# Computed density, formation energy and volume per atom of crystals that contain tantalum

UPET calculations at the PET-OMAD-S level provide the density, formation energy and volume per atom listed here for 14 crystals that contain tantalum. The column for mean atomic mass is derived from the formula alone.

\begin{tabular}{lrrrrr}
\hline
crystal & structure & density (g/cm³) & formation energy (eV/atom) & volume per atom (Å³) & mean atomic mass (u) \\
\hline
ScTaPb2S6 & Fm-3m & 6.113 & -0.824 & 22.6 & 83.3 \\
Ta5Sb4 & I4/m & 12.507 & -0.203 & 20.5 & 154.6 \\
Ta6SnSb & Pm-3 & 15.254 & -0.123 & 18.0 & 165.8 \\
TiTa & Cmmm & 11.187 & 0.049 & 17.0 & 114.4 \\
ScTaGa2As2 & F222 & 8.591 & -0.464 & 16.6 & 85.9 \\
Ta3Ru & P4/mmm & 16.183 & -0.230 & 16.5 & 161.0 \\
TiTa4Mo5 & P4/mmm & 12.889 & -0.142 & 16.1 & 125.1 \\
ZrTaCu2 & P-6m2 & 10.460 & 0.226 & 15.8 & 99.8 \\
TaGe2 & Fddd & 11.419 & -0.311 & 15.8 & 108.7 \\
Ta2PtRu & I4/mmm & 17.425 & -0.473 & 15.7 & 164.5 \\
TaNb4P5 & P-6m2 & 7.572 & -1.079 & 15.5 & 70.7 \\
TaNbC2 & Ama2 & 10.918 & -0.256 & 11.3 & 74.5 \\
Ta4MoC5 & C2/m & 13.512 & -0.534 & 10.8 & 88.0 \\
TaNbVC3 & I4mm & 9.618 & -0.576 & 10.4 & 60.1 \\
\hline
\end{tabular}

Of all entries, Ta2PtRu has the highest density, at 17.425 g/cm³, and ScTaPb2S6 the lowest, at 6.113 g/cm³. The table shows a tendency for a higher density to go along with a higher mean atomic mass. Compared with TiTa, Ta4MoC5 has the higher density (13.512 g/cm³ against 11.187 g/cm³), yet its mean atomic mass, at 88.0 u against 114.4 u, is lower. The lower density of TiTa compared with Ta4MoC5, despite its heavier atoms, follows from its larger volume per atom: 17.0 Å³ for TiTa and 10.8 Å³ for Ta4MoC5. Density being mean atomic mass over volume per atom, the extra room outweighs the extra mass. A mean density of 9.369 g/cm³ is found for the 3 crystals that contain niobium, against 12.322 g/cm³ for the others.